The values below were calculated, not measured. They cover distance to the site's neighbours and change in volume per atom for 7 tin-doped crystals and were obtained with MACE-MPA-0 in MACE.

| crystal | crystal structure | defect | mean distance to neighbours (Å) | change in volume (%) |
|---|---|---|---|---|
| Al2In2SbAs3 | R3m | Sn-doped, cell of 32 atoms | 2.7156 | -0.1 |
| LaGaO3 | R-3c | Sn-doped, cell of 40 atoms | 2.0684 | 1.6 |
| Al6As5P | Cm | Sn-doped, cell of 24 atoms | 2.6486 | 2.1 |
| Ta2O5 | Cmmm | Sn-doped, cell of 28 atoms | 2.0709 | 1.1 |
| Cu3SbSe4 | I-42m | Sn-doped, cell of 32 atoms | 2.6167 | -0.5 |
| Si2C | P-3m1 | Sn-doped, cell of 24 atoms | 2.9287 | 18.7 |
| Si3Ge3N8 | P3 | Sn-doped, cell of 28 atoms | 2.0167 | 2.5 |

At the top of the range in distance to the site's neighbours stood Sn-doped Si2C with 2.9287 Å, and at the bottom Sn-doped Si3Ge3N8 with 2.0167 Å. The distance to the site's neighbours and the change in volume per atom did not follow each other in any clear way here.